Crystals that contain oxygen, computed Poisson's ratio, elastic constant C12 and volume per atom

Calculations with SevenNet-l3i5 in SevenNet 0.13.0 gave Poisson's ratio, elastic constant C12 and volume per atom for 12 crystals that contain oxygen. The results are listed below.

```
crystal                    Poisson's ratio  C12 (GPa)  volume per atom (Å³)
Al2RuBiO6 (R3)                       0.306      150.3                 10.67
Al2CO (R3m)                          0.318      120.0                 11.75
Ca2TiRuO6 (P4/mmm)                   0.318      149.0                 11.89
CdFe5O8 (F-43m)                      0.373      133.1                 11.93
InIrO4 (I4_1md)                      0.370       53.6                 12.21
In2CdGeO6 (R3)                       0.341      139.4                 12.52
SrNbO3 (cubic perovskite)            0.319       87.5                 13.69
La2TiSnO6 (R-3)                      0.335      108.8                 14.64
RbLaZr2O6 (P4/mmm)                   0.279       73.2                 14.73
AgReO4 (I4_1/a)                      0.425       11.6                 15.15
CaSnBi2O6 (R-3)                      0.261       66.2                 15.58
Ba3ZnP2O (P4/mmm)                    0.340       22.7                 31.22
```

The volume per atom is largest for Ba3ZnP2O (31.22 Å³) and smallest for Al2RuBiO6 (10.67 Å³). A larger volume per atom mostly goes with a lower elastic constant C12. La2TiSnO6 does not follow this. Its volume per atom is larger than that of InIrO4, 14.64 Å³ against 12.21 Å³. Yet its elastic constant C12 is higher: 108.8 GPa against 53.6 GPa.